The table below lists the band gaps of 6 crystals of space group R-3m, calculated with DD-RSH-CAM in the unnamed plane-wave code. Structure relaxation had been done in advance, with HSE06. The mean atomic mass was not a result of the calculations. It follows from the formula.

```
crystal  mean atomic mass (u)  band gap (eV)
CuScO2                  35.12           4.68
CaReF6                  42.53           7.60
SrReF6                  48.48           7.78
InCuO2                  52.59           2.54
BaReF6                  54.69           7.75
RePbF6                  63.42           6.11
```

Across the table, the band gap gave no clear indication of the mean atomic mass. The largest band gap in the table was found for SrReF6, at 7.78 eV. The smallest band gap was that of InCuO2, at 2.54 eV.